# Calculated maximum zone-centre phonon frequency without LO shift, lattice parameter a and minimum optical phonon frequency, crystals of space group P3m1 that contain sulfur

Below are maximum zone-centre phonon frequency without LO shift, lattice parameter a and minimum optical phonon frequency for 13 crystals of space group P3m1 that contain sulfur. All numbers come from our own SevenNet-l3i5 calculations in SevenNet.

| crystal | max. phonon at Γ, no LO shift (cm⁻¹) | a (Å) | min. optical phonon at Γ (cm⁻¹) |
|---|---|---|---|
| YAuSO | 472 | 4.91 | −113.63 |
| YAgSO | 433 | 4.77 | −88.45 |
| MgCd5Se3S3 | 285 | 4.27 | 23.51 |
| ZnCd5Se3S3 | 266 | 4.23 | 22.76 |
| Mg4TeSeS2 | 358 | 4.23 | 39.76 |
| MgHg2S3 | 325 | 4.18 | 24.85 |
| MgCdS2 | 306 | 4.13 | 61.98 |
| Mg6TeS5 | 379 | 4.12 | 33.93 |
| MgZnCd2S4 | 345 | 4.07 | 35.51 |
| Zn4TeSeS2 | 302 | 4.03 | 31.03 |
| MgZnCdS3 | 350 | 4.02 | 43.93 |
| Cu3Se2S | 322 | 3.90 | −31.50 |
| LiAlS2 | 578 | 3.81 | 27.70 |

We find no clear link between the maximum zone-centre phonon frequency without LO shift and the minimum optical phonon frequency for these crystals. Among these crystals, LiAlS2 shows the highest maximum zone-centre phonon frequency without LO shift (578 cm⁻¹), while ZnCd5Se3S3 shows the lowest (266 cm⁻¹).

We write imaginary phonon frequencies as negative values in the table. A structure with one of them is not stable in this form.